Below are 7 crystals that contain iodine with their formation energy, minimum optical phonon frequency, minimum direct gap and maximum zone-centre phonon frequency without LO shift, as calculated in GPAW with LDA.

| crystal | formation energy (eV/atom) | min. optical phonon at Γ (cm⁻¹) | minimum direct gap (eV) | max. phonon at Γ, no LO shift (cm⁻¹) |
|---|---|---|---|---|
| CsKHI (P4mm) | −0.9839 | 25 | 2.777 | 643 |
| Rb3ICl2 (P-6m2) | −1.9672 | 46 | 3.235 | 165 |
| Be2AsI (P3m1) | −0.2418 | 52 | 1.961 | 618 |
| Cs2ICl (R-3m) | −1.9851 | 53 | 3.837 | 114 |
| Rb2ICl (R-3m) | −1.9424 | 70 | 3.621 | 123 |
| K2ICl (R-3m) | −1.9422 | 82 | 3.692 | 151 |
| Na2ICl (R-3m) | −1.7342 | 85 | 2.975 | 201 |

The largest minimum direct gap in the table belongs to Cs2ICl (3.837 eV), the smallest minimum direct gap to Be2AsI (1.961 eV). There is a rough trend that the minimum direct gap is smaller where the maximum zone-centre phonon frequency without LO shift is higher. The trend breaks for CsKHI and Be2AsI. CsKHI has a maximum zone-centre phonon frequency without LO shift of 643 cm⁻¹ and Be2AsI one of 618 cm⁻¹, yet the minimum direct gap is 2.777 eV for CsKHI and 1.961 eV for Be2AsI, so larger for CsKHI. Replacing one element by the next one down its group does not shift the minimum direct gap consistently (Na2ICl 2.975 eV, K2ICl 3.692 eV, Rb2ICl 3.621 eV, Cs2ICl 3.837 eV).